Recorded below are the band gap and mean nearest-neighbour distance of 6 crystals of three elements. Every value was calculated with PBE using Quantum ESPRESSO.

| crystal | structure | band gap (eV) | mean nearest-neighbour distance (Å) |
|---|---|---|---|
| InAlSb2 | Cm | 0.00 | 2.86 |
| AlIn3Sb4 | P-43m | 0.00 | 2.78 |
| Ti4AlC3 | P6_3/mmc | 0.00 | 2.20 |
| ScAl2N3 | P-3m1 | 2.06 | 2.00 |
| VInO4 | Cmcm | 3.02 | 1.79 |
| BC2N | Pmm2 | 1.71 | 1.55 |

Sorting the table by band gap shows the mean nearest-neighbour distance decreasing for the most part. ScAl2N3 and BC2N do not fit the pattern. With 2.06 eV, ScAl2N3 has a larger band gap than BC2N with 1.71 eV, yet the mean nearest-neighbour distance of ScAl2N3 (2.00 Å) is larger than that of BC2N (1.55 Å).